**Point defects in crystals that contain zinc with their calculated change in volume per atom and density of states near the Fermi level**

Listed are 19 point defects in crystals that contain zinc and their change in volume per atom and density of states near the Fermi level. The calculations used r2SCAN and were carried out in VASP.

| crystal | crystal structure | defect | change in volume (%) | DOS within 0.4 eV of the Fermi level (states/eV per atom) |
|---|---|---|---|---|
| ZnGeH6 | R-3 | Li-doped, cell of 32 atoms | -9.55 | 0.11 |
| ZnCuSe2 | R3m | 25% P | -3.72 | 0.52 |
| Y2Zn17 | R-3m | 5.88% Ni | -1.42 | 0.34 |
| MgZnAg6 | P4/mmm | Al-doped, cell of 32 atoms | -0.66 | 0.27 |
| ZnSnSeC | I2_12_12_1 | 25% As | -0.61 | 0.24 |
| CaZn2Sb2 | P-3m1 | Sn-doped, cell of 30 atoms | -0.23 | 0.11 |
| Y2ZnPt | P4/mmm | 25% Ga | -0.18 | 0.54 |
| YZn | CsCl type | Ga-doped, cell of 32 atoms | -0.02 | 0.76 |
| LaZn | CsCl type | Al-doped, cell of 32 atoms | 0.21 | 0.92 |
| Zn5Cd | P-6m2 | Al-doped, cell of 24 atoms | 0.70 | 0.27 |
| ZnCuO2 | P3m1 | 25% Ga | 0.88 | 0.53 |
| Ba3ZnRu2O9 | P-3m1 | Re-doped, cell of 30 atoms | 0.93 | 0.49 |
| MgZn2 | P6_3/mmc | Pb-doped, cell of 36 atoms | 2.15 | 0.25 |
| ZnAu | CsCl type | 12.5% In | 2.56 | 0.24 |
| Zn3Al5 | P2/m | 16.7% Mg | 2.60 | 0.32 |
| ZnSnAs2 | R3m | Te-doped, cell of 28 atoms | 2.62 | 0.14 |
| Th2Zn | I4/mcm | 25% Cd | 2.72 | 1.04 |
| ScZnSi | P-6m2 | As-doped, cell of 36 atoms | 3.27 | 0.41 |
| ZnCuTeS | R3m | 14.3% Sb | 3.37 | 0.39 |

Sorted by density of states near the Fermi level, the crystals show no orderly pattern in their changes in volume per atom.